# Effective electron mass and effective hole mass of selected crystals of space group R3m

The effective electron mass and effective hole mass of 9 crystals of space group R3m were determined by PBEsol calculations in CP2K and are presented below. The crystal structures were relaxed beforehand with PBE. Values of the mean atomic mass follow from the formula of each crystal and are not calculation results.

```
crystal,electron mass (mₑ),hole mass (mₑ),mean atomic mass (u)
Al6GaSb7,0.1,0.12,77.4
YSc2GaN4,0.3,0.65,38.1
YSc2In2N5,0.3,0.41,47.8
Al6GaAs7,0.1,0.20,54.0
Si7GeC8,0.4,0.65,22.8
YSc2InN4,0.4,0.41,43.7
AlIn4P5,0.1,0.14,64.1
Mg3Zn4O7,0.2,0.73,31.9
Al6GaP7,0.3,0.42,32.0
```

Among the crystals considered, Mg3Zn4O7 has the largest effective hole mass (0.73 mₑ), while Al6GaSb7 has the smallest (0.12 mₑ). The effective hole mass generally runs counter to the mean atomic mass, being smaller in crystals whose mean atomic mass is higher.

This tendency is not without exceptions. Although YSc2GaN4 has the higher mean atomic mass (38.1 u against 32.0 u for Al6GaP7), its effective hole mass of 0.65 mₑ is larger than that of Al6GaP7, 0.42 mₑ. Crystals that contain aluminium, 4 in number, show a mean effective hole mass of 0.22 mₑ, whereas the others show a mean of 0.57 mₑ. Descending one group of the periodic table, as in Al6GaP7 0.42 mₑ, Al6GaAs7 0.20 mₑ, Al6GaSb7 0.12 mₑ, the effective hole mass falls monotonically.